The following table gives the formation energy, band gap and effective hole mass for 6 crystals that contain tellurium. These values come from PBEsol calculations carried out in VASP 6.6.1. The column of mean atomic mass is determined by the formula, not by the calculations.

| crystal | structure | mean atomic mass (u) | formation energy (eV/atom) | band gap (eV) | hole mass (mₑ) |
|---|---|---|---|---|---|
| LiIn3P2Te2 | P-4m2 | 84 | -0.3710 | 0.7 | 0.225 |
| MgZn5Te6 | R3 | 93 | -0.4569 | 1.3 | 0.247 |
| Cd6TeSeS4 | R3 | 84 | -0.5494 | 0.7 | 0.248 |
| Li3NbTe4 | P-43m | 78 | -0.6001 | 1.4 | 1.099 |
| Mg5CdTe5Se | Cm | 79 | -0.7962 | 1.9 | 0.463 |
| LiY3Te2S3 | P-62m | 69 | -1.2899 | 1.5 | 0.601 |

A larger band gap is, in most cases, accompanied by a lower formation energy. MgZn5Te6 departs from this trend. Its band gap is larger than that of Cd6TeSeS4 (1.3 eV against 0.7 eV), yet its formation energy is higher (-0.4569 eV/atom against -0.5494 eV/atom). Calculations with PBEsol usually underestimate band gaps relative to measurement.